**Computed mean nearest-neighbour distance and surface energy of selected films that contain phosphorus**

The table lists the mean nearest-neighbour distance and surface energy of 10 films that contain phosphorus, calculated with MACE-MPA-0 in MACE 0.3.16.

```
crystal         crystal structure    film  mean nearest-neighbour distance (Å)  surface energy (J/m²)
TaNbAsP(010)                   Pc   4.8 Å                               2.5144                  1.544
LaRu2P2(101)               I4/mmm   3.8 Å                               2.4423                  1.369
AlP(110)              zinc blende  11.7 Å                               2.3449                  0.852
CuPSe(001)                   Pnma   8.0 Å                               2.2120                  0.782
MnP4(010)                     P-1  10.8 Å                               2.1984                  0.765
AlGa4P5(11-20)                R3m   7.6 Å                               2.3448                  0.741
Al2InP3(100)               Cmc2_1  12.0 Å                               2.3847                  0.728
NaLi5P2(11-20)               P3m1   8.6 Å                               2.5285                  0.562
InP(10-10)               wurtzite   7.3 Å                               2.5233                  0.503
InBP2(11-20)                 P3m1   7.2 Å                               2.0885                  0.013
```

The largest mean nearest-neighbour distance is found for NaLi5P2(11-20), the smallest mean nearest-neighbour distance for InBP2(11-20). Within this table, surface energy does not follow mean nearest-neighbour distance in any evident way. TaNbAsP(010) and InP(10-10) have nearly equal mean nearest-neighbour distance (2.5144 Å and 2.5233 Å) but clearly different surface energy (1.544 J/m² and 0.503 J/m²).